Listed here are 6 crystals that contain tin together with their Fermi velocity, mean nearest-neighbour distance, density and net spin moment per atom, as calculated in VASP 6.6.1 at the PBE level.

| crystal | mean Fermi velocity (×10⁵ m/s) | mean nearest-neighbour distance (Å) | density (g/cm³) | net moment per atom (μB) |
|---|---|---|---|---|
| EuSnPN (P3m1) | 1.56 | 2.396 | 5.6 | 1.613 |
| VCo2Sn (Heusler) | 1.64 | 2.606 | 8.8 | 0.750 |
| EuSnN2 (P3m1) | 0.87 | 2.172 | 6.7 | 1.651 |
| Mn3Sn (I4/mmm) | 2.62 | 2.704 | 8.2 | 0.257 |
| MnAlPtSn (F-43m) | 3.10 | 2.831 | 9.4 | 0.948 |
| TiSiSnC (Pmm2) | 2.59 | 2.151 | 4.9 | 0.300 |

In terms of net spin moment per atom, EuSnN2 comes top with 1.651 μB and Mn3Sn bottom with 0.257 μB. There is a broad tendency for the net spin moment per atom to fall as the Fermi velocity rises, with some exceptions. MnAlPtSn and TiSiSnC run against this trend. The Fermi velocity of MnAlPtSn is higher (3.10 ×10⁵ m/s versus 2.59 ×10⁵ m/s), while its net spin moment per atom is larger (0.948 μB versus 0.300 μB).